The table lists the defect formation energy and maximum shift of a host atom of 9 point defects in crystals that contain gallium, calculated with MACE-MPA-0 in MACE.

```
crystal	crystal structure	defect	defect formation energy (eV)	max. shift of a host atom (Å)
GaIn5As2P4	Cm	P interstitial, cell of 25 atoms	2.0	1.2
AlGaPN	R3m	Al vacancy, cell of 27 atoms	3.3	0.7
LuGaIn2O6	R3	Lu interstitial, cell of 41 atoms	-0.7	0.5
LaGa2	Cmmm	O interstitial, −2.4% biaxial strain in the (11-20) plane, cell of 25 atoms	-3.9	0.5
GaInAsN	R3m	Ga vacancy, cell of 27 atoms	2.5	0.4
GaInSbAs	P3m1	Ga vacancy (next to 4 As), cell of 35 atoms	2.1	0.4
Ga3InO6	Cm	Ga vacancy (site 3 of 3), cell of 29 atoms	9.4	0.2
AlGaCu2O4	C2/m	Al vacancy, +2.4% biaxial strain in the (10-10) plane, cell of 31 atoms	8.8	0.2
Ga2InCuO4	P-6m2	O vacancy (next to 3 Ga and 1 In), cell of 31 atoms	4.3	0.1
```

The P interstitial in GaIn5As2P4 has the largest maximum shift of a host atom, at 1.2 Å. The O vacancy in Ga2InCuO4 has the smallest, at 0.1 Å. Crystals with a larger maximum shift of a host atom mostly have a lower defect formation energy.

An exception appears with the P interstitial in GaIn5As2P4, whose maximum shift of a host atom of 1.2 Å exceeds that of the O interstitial in LaGa2 (0.5 Å). Its defect formation energy, 2.0 eV, is nevertheless higher than that of the O interstitial in LaGa2, -3.9 eV. A further case is the Al vacancy in AlGaPN against the Ga vacancy in GaInSbAs: maximum shift of a host atom of 0.7 Å for the Al vacancy in AlGaPN and 0.4 Å for the Ga vacancy in GaInSbAs, so the Al vacancy in AlGaPN has the larger maximum shift of a host atom, whereas the defect formation energy of the Al vacancy in AlGaPN is higher (3.3 eV against 2.1 eV). Crystals that contain oxygen (4 of them) average 0.2 Å in maximum shift of a host atom, compared with 0.6 Å for the remaining entries.

Energies of the neutral defects here are computed for atoms taken from or given to the pure elements.